The table below gives density and mean nearest-neighbour distance for 9 crystals of two elements, calculated with r2SCAN+D3(BJ)-ATM+SOC using the unnamed plane-wave code. The column with the mean atomic mass was not calculated. It is simply worked out from the chemical formula.

\begin{tabular}{lrrr}
\hline
crystal & density (g/cm³) & mean atomic mass (u) & mean nearest-neighbour distance (Å) \\
\hline
PtS2 (CdI2 type) & 7.5 & 86 & 2.3886 \\
MoS2 (P6\_3/mmc) & 4.9 & 53 & 2.4022 \\
NbAs (I4\_1md) & 8.0 & 84 & 2.6164 \\
NbN (WC type) & 8.2 & 53 & 2.2260 \\
SnS2 (CdI2 type) & 4.4 & 61 & 2.5703 \\
ZnSe (zinc blende) & 5.3 & 72 & 2.4434 \\
AlSb (wurtzite) & 4.2 & 74 & 2.6613 \\
AlSb (zinc blende) & 4.2 & 74 & 2.6640 \\
MoSe2 (P6\_3/mmc) & 6.8 & 85 & 2.5271 \\
\hline
\end{tabular}

As a rule, the density is lower where the mean nearest-neighbour distance is larger. This is a tendency, not a strict law. Compare NbAs with MoS2. Although NbAs has the larger mean nearest-neighbour distance (2.6164 Å, against 2.4022 Å), its density of 8.0 g/cm³ is higher than the 4.9 g/cm³ of MoS2. Of the crystals listed, AlSb (zinc blende) has the largest mean nearest-neighbour distance (2.6640 Å) and NbN the smallest (2.2260 Å).